Below, 9 films that contain zirconium are listed together with their mean nearest-neighbour distance and surface energy, which were obtained from PBEsol calculations in Quantum ESPRESSO.

```
crystal          crystal structure    film  mean nearest-neighbour distance (Å)  surface energy (J/m²)
Zr3Hf(11-20)                 P-6m2   7.9 Å                                3.000                   1.88
Zr2Ir(101)                  I4/mcm   4.3 Å                                2.569                   1.91
Zr2NbN3(10-10)               P-3m1  11.0 Å                                2.137                   2.67
Zr2VCN2(010)                  Imm2   9.0 Å                                2.116                   1.37
Zr2Ti2NbN5(010)               Immm   6.6 Å                                2.113                   1.46
Zr2CO(110)                  P4/mmm   6.9 Å                                2.240                   1.48
Zr2N(100)                   rutile  13.4 Å                                2.228                   2.64
ZrGe(001)                rock salt  16.2 Å                                2.673                   1.06
ZrHfSi2(010)                Pmc2_1   5.2 Å                                2.546                   2.51
```

The mean nearest-neighbour distance does not follow the surface energy in any clear way here. For Zr2NbN3(10-10) a surface energy of 2.67 J/m² was obtained, the highest in the set, and for ZrGe(001) one of 1.06 J/m², the lowest.